I calculated Fermi velocity and density of states near the Fermi level for 6 crystals that contain hydrogen with r2SCAN, using Quantum ESPRESSO. The results are collected in the table below. The geometries had been relaxed with PBEsol before I ran these calculations. The mean atomic mass is not a result of the calculations. It follows directly from the formula.

| crystal | mean Fermi velocity (×10⁵ m/s) | DOS within 0.2 eV of the Fermi level (states/eV per atom) | mean atomic mass (u) |
|---|---|---|---|
| ZrMoH (Amm2) | 5.286 | 0.576 | 62.7 |
| VMoH (Cm) | 5.746 | 0.351 | 49.3 |
| MnMoH (P3m1) | 2.925 | 0.692 | 50.6 |
| TiMoH (Cm) | 3.789 | 0.683 | 48.3 |
| TaVH (Cm) | 4.621 | 0.594 | 77.6 |
| ZrTiH2 (Pmmm) | 3.303 | 0.466 | 35.3 |

The density of states near the Fermi level and the Fermi velocity tend to move in opposite directions: a higher density of states near the Fermi level usually comes with a lower Fermi velocity. This does not hold for TaVH and ZrTiH2. Although TaVH has the higher density of states near the Fermi level (0.594 states/eV per atom against 0.466 states/eV per atom), its Fermi velocity of 4.621 ×10⁵ m/s is higher than that of ZrTiH2, 3.303 ×10⁵ m/s. I find the highest density of states near the Fermi level for MnMoH (0.692 states/eV per atom) and the lowest for VMoH (0.351 states/eV per atom).